**Table of surface energy and mean nearest-neighbour distance for films with (11-20) faces that contain phosphorus**

This table collects calculated surface energy and mean nearest-neighbour distance for 9 films with (11-20) faces that contain phosphorus, obtained with PET-OMat-S in UPET 0.3.1.

```
crystal          crystal structure    film  surface energy (J/m²)  mean nearest-neighbour distance (Å)
MgCd2AsP(11-20)               P3m1   6.3 Å                  0.523                               2.6279
ZnSiP2(11-20)                 P3m1   7.6 Å                  0.485                               2.2408
InHgPSe(11-20)                 R3m  12.6 Å                  0.315                               2.5578
B3AsP2(11-20)                 P3m1   8.1 Å                  1.672                               1.9498
Ga2AsP(11-20)                  R3m   8.0 Å                  0.610                               2.3889
GaInSbP(11-20)                 R3m   8.6 Å                  0.234                               2.5307
Al5AsP4(11-20)                 R3m   5.8 Å                  0.879                               2.3614
Al2GaP3(11-20)                P3m1   5.8 Å                  0.887                               2.3511
CdSnP2(11-20)                 P3m1   8.3 Å                  0.401                               2.5060
```

The values of mean nearest-neighbour distance span from 2.6279 Å for MgCd2AsP(11-20) down to 1.9498 Å for B3AsP2(11-20). As a tendency, the surface energy and the mean nearest-neighbour distance move in opposite directions. An exception appears when MgCd2AsP(11-20) is compared with GaInSbP(11-20). With a surface energy of 0.523 J/m² against 0.234 J/m², MgCd2AsP(11-20) has the higher surface energy, while its mean nearest-neighbour distance (2.6279 Å) is larger than that of GaInSbP(11-20) (2.5307 Å). A similar exception appears for Ga2AsP(11-20) relative to ZnSiP2(11-20). Its surface energy is higher (0.610 J/m² against 0.485 J/m²), while its mean nearest-neighbour distance is larger (2.3889 Å against 2.2408 Å).